### Crystals of two elements: density and volume per atom

This table covers 11 crystals of two elements. It shows density and volume per atom. These were computed with PBE, using the unnamed plane-wave code. The mean atomic mass does not depend on the method. It follows from the formula.

| crystal | structure | density (g/cm³) | mean atomic mass (u) | volume per atom (Å³) |
|---|---|---|---|---|
| Al3Fe | P4_2/mnm | 3.63 | 34 | 15.63 |
| Ge2N | P6/mmm | 5.83 | 53 | 15.11 |
| SiGe3 | I4/mmm | 5.52 | 61 | 18.51 |
| SbC | Pnma | 6.96 | 67 | 15.95 |
| SnO | Pmma | 6.05 | 67 | 18.48 |
| In3B2 | R-3m | 6.71 | 73 | 18.12 |
| GaMo | Pmma | 8.97 | 83 | 15.33 |
| Sb2Se3 | P4_2/nnm | 5.19 | 96 | 30.73 |
| Os3N2 | P-3m1 | 12.98 | 120 | 15.32 |
| SrRe | CsCl type | 9.45 | 137 | 24.06 |
| Hf16N5 | C2 | 13.00 | 139 | 17.80 |

Sort the crystals by density. The mean atomic mass then mostly rises along the list. So a higher density tends to go with a higher mean atomic mass. SbC and Sb2Se3 are one exception. The density of SbC is higher (6.96 g/cm³ against 5.19 g/cm³). But its mean atomic mass is lower (67 u against 96 u). Sb2Se3 has the heavier atoms, yet it is the less dense of the two. Its atoms simply need more room, with 30.73 Å³ each against 15.95 Å³ in SbC. Since density is mean atomic mass over volume per atom, nothing else is needed to explain it. The mean density is 10.60 g/cm³ for the 3 crystals that contain nitrogen, and 6.56 g/cm³ for the others.